## Maximum atomic spin moments of crystals that contain iron

For 9 crystals that contain iron, we calculated the maximum atomic spin moments with SCAN, using VASP. The results are collected in the table below. All structures were first relaxed with PBEsol and then used as they were. The mean atomic mass is listed for reference and follows from the formula, not from any calculation.

```json
[
  {"crystal": "FeCo2B (Pnma)", "mean atomic mass (u)": 46.13, "max. spin moment of an atom (μB)": 2.8},
  {"crystal": "Fe3NiB4 (Pmn2_1)", "mean atomic mass (u)": 33.68, "max. spin moment of an atom (μB)": 1.7},
  {"crystal": "Fe3Co2Ni6Pd (Pm)", "mean atomic mass (u)": 62.00, "max. spin moment of an atom (μB)": 3.1},
  {"crystal": "Fe3Pd4Pt (Pmmm)", "mean atomic mass (u)": 98.54, "max. spin moment of an atom (μB)": 3.3},
  {"crystal": "AlFeCo2 (Cmcm)", "mean atomic mass (u)": 50.17, "max. spin moment of an atom (μB)": 2.9},
  {"crystal": "Fe2NiIr (P2/m)", "mean atomic mass (u)": 90.65, "max. spin moment of an atom (μB)": 3.0},
  {"crystal": "CrFeAs2 (Pmc2_1)", "mean atomic mass (u)": 64.42, "max. spin moment of an atom (μB)": 2.5},
  {"crystal": "Fe3Co6Si2Ge (P-3m1)", "mean atomic mass (u)": 54.16, "max. spin moment of an atom (μB)": 3.1},
  {"crystal": "CrFe2B3 (Amm2)", "mean atomic mass (u)": 32.69, "max. spin moment of an atom (μB)": 1.9}
]
```

As a rule, the maximum atomic spin moment tends to be larger where the mean atomic mass is higher. Against the tendency, the maximum atomic spin moment of CrFeAs2 is smaller than that of AlFeCo2 (2.5 μB against 2.9 μB), even though CrFeAs2 has the higher mean atomic mass (64.42 u against 50.17 u). The 3 crystals that contain boron have a mean maximum atomic spin moment of 2.1 μB, the others one of 3.0 μB.